For 12 films that contain antimony, the table gives the mean nearest-neighbour distance and surface energy as calculated with PET-OMAD-S in UPET 0.3.1.

```
crystal,crystal structure,film,mean nearest-neighbour distance (Å),surface energy (J/m²)
Ba2AgSb(110),Heusler,11.6 Å,3.44,0.42
Al2SbAs(11-20),P3m1,6.3 Å,2.49,0.60
SbO2(110),C2/c,10.1 Å,1.98,1.17
BiSbTe4(010),C2/m,4.6 Å,2.81,0.27
OsSbSe(100),P2_1/c,11.7 Å,2.47,1.22
Al3SbAs2(010),Imm2,6.3 Å,2.49,0.79
Al2GaInSbAs3(010),Cm,4.2 Å,2.47,0.54
Al2Ga2InSb5(11-20),R3m,8.8 Å,2.66,0.51
IrSbS(100),Pmn2_1,3.8 Å,2.37,0.99
Al4Bi2SbP(11-20),P3m1,6.5 Å,2.57,0.45
CaHgSb(10-10),P-62m,13.8 Å,3.01,0.31
ZnAlSbTe(11-20),R3m,4.3 Å,2.59,0.41
```

On the whole, the mean nearest-neighbour distance falls as the surface energy rises, though not in every case. The tendency does not hold for Ba2AgSb(110) and BiSbTe4(010): the surface energy of Ba2AgSb(110) is higher (0.42 J/m² against 0.27 J/m²), but its mean nearest-neighbour distance, 3.44 Å, is larger than that of BiSbTe4(010), 2.81 Å. No crystal in the table exceeds the surface energy of OsSbSe(100) (1.22 J/m²), and none falls below that of BiSbTe4(010) (0.27 J/m²).